**Comparison of point defects in crystals that contain aluminium by calculated maximum gap near the Fermi level and maximum atomic spin moment**

The table collects the calculated maximum gap near the Fermi level and maximum atomic spin moment of 15 point defects in crystals that contain aluminium, obtained with PBEsol as implemented in VASP. Prior to these calculations, the structures were relaxed with PBE.

```
crystal      crystal structure                                            defect  max. gap near the Fermi level (eV)  max. spin moment of an atom (μB)
AlF3                 ReO3 type                        Ti-doped, cell of 32 atoms                                 4.9                             0.916
LaYAl2O6                   R32                       Y vacancy, cell of 39 atoms                                 4.5                             0.250
LuYAl2O6                  Imm2                        Zr-doped, cell of 40 atoms                                 3.9                             0.594
AlCl3                        –                                     25% Ge, sheet                                 3.5                             0.263
La2YAlO6                   R-3                                           16.7% N                                 2.8                             0.514
TaNbAl2N4O2                 P1        Al vacancy (site 1 of 2), cell of 29 atoms                                 2.4                             0.585
AlInO3                     R3c                      In vacancy, cell of 39 atoms                                 2.1                             0.393
ScAlN2                  Pmn2_1                      Sc vacancy, cell of 31 atoms                                 2.0                             0.480
AlIn3O6                     R3        In vacancy (site 3 of 3), cell of 39 atoms                                 1.5                             0.356
Al2O3                      R3m                 Al interstitial, cell of 36 atoms                                 1.5                             0.041
AlGaCu2O4                P-3m1                      Ga vacancy, cell of 31 atoms                                 1.3                             0.237
AlGa2N3                 P6_3mc        Ga vacancy (site 2 of 2), cell of 47 atoms                                 1.0                             0.424
Al3As2P                   Imm2                      As vacancy, cell of 29 atoms                                 0.8                             0.050
AlInP2                     R3m                        Pb-doped, cell of 28 atoms                                 0.7                             0.109
Al5As3P2                   R3m  Al-on-P antisite (site 2 of 2), cell of 70 atoms                                 0.5                             0.152
```

Crystals with a larger maximum atomic spin moment tend to have a larger maximum gap near the Fermi level as well. An exception to this tendency is provided by the Sc vacancy in ScAlN2 and the Y vacancy in LaYAl2O6: the Sc vacancy in ScAlN2 has the larger maximum atomic spin moment of the two (0.480 μB against 0.250 μB), yet its maximum gap near the Fermi level (2.0 eV) is smaller than that of the Y vacancy in LaYAl2O6 (4.5 eV). The 3 crystals that contain phosphorus have a mean maximum atomic spin moment of 0.104 μB, compared with 0.421 μB for the remaining crystals.